The band gap, formation energy and effective electron mass given here for 13 crystals that contain oxygen are calculated values, obtained with BLYP in SIESTA.

```
crystal                 band gap (eV)  formation energy (eV/atom)  electron mass (mₑ)
SrCaTiSnO6 (Pmmm)               2.142                       -2.74               0.374
LaGa2BiO6 (R3)                  2.379                       -2.04               0.750
HfSi3PbO9 (P-6c2)               3.539                       -2.79               1.721
La2PbO4 (Cmcm)                  2.730                       -2.92               0.662
KNaTaNbO6 (R3)                  2.157                       -2.80               0.632
NaLaHf2O6 (I-42m)               3.657                       -3.46               1.742
SiGeO4 (P2_1)                   3.490                       -2.05               0.652
KLiNb2O6 (R3)                   2.546                       -2.79               0.993
ZrSnPb2O6 (P4mm)                1.609                       -2.06               0.463
NaLaSn2O6 (I-42m)               0.965                       -2.04               0.248
SrZrO3 (I4/mcm)                 3.527                       -3.56               0.699
Al2GaIn3Cu6O12 (P-31m)          0.444                       -1.46               0.446
SrLa4PbO8 (Amm2)                3.091                       -3.21               1.944
```

As a rule, crystals whose effective electron mass is larger also have a larger band gap. One departure is seen for LaGa2BiO6, whose effective electron mass of 0.750 mₑ is larger than the 0.652 mₑ of SiGeO4, while its band gap of 2.379 eV is smaller than the 3.490 eV of SiGeO4. Crystals that contain tin, 3 in number, average 0.362 mₑ in effective electron mass, while the remaining crystals average 1.024 mₑ. Values of effective electron mass extend from 0.248 mₑ, calculated for NaLaSn2O6, up to 1.944 mₑ, calculated for SrLa4PbO8.